**Crystals with the fluorite structure: lattice parameter a and bulk modulus**

For 12 crystals with the fluorite structure I calculated the lattice parameter a and bulk modulus with PET-OMAD-S, using UPET, and collected the results below.

| crystal | a (Å) | bulk modulus (GPa) |
|---|---|---|
| SrI2 | 7.902 | 22.42 |
| CaCl2 | 6.622 | 42.56 |
| PbCl2 | 6.925 | 42.65 |
| SiGe2 | 6.116 | 64.42 |
| AuSn2 | 6.678 | 64.91 |
| TiAl2 | 6.149 | 67.73 |
| RhSn2 | 6.315 | 101.00 |
| HgF2 | 5.534 | 104.77 |
| IrSn2 | 6.337 | 119.62 |
| PdSi2 | 5.754 | 134.37 |
| NiSi2 | 5.394 | 155.39 |
| HfO2 | 5.026 | 271.72 |

The highest bulk modulus belongs to HfO2 (271.72 GPa), the lowest to SrI2 (22.42 GPa). On the whole, bulk modulus goes down as lattice parameter a goes up: where the lattice parameter a is larger, the bulk modulus tends to be lower. Compare IrSn2 and SiGe2: IrSn2 has a lattice parameter a of 6.337 Å and SiGe2 one of 6.116 Å, so IrSn2 has the larger lattice parameter a. Its bulk modulus is higher, though: 119.62 GPa for IrSn2, 64.42 GPa for SiGe2.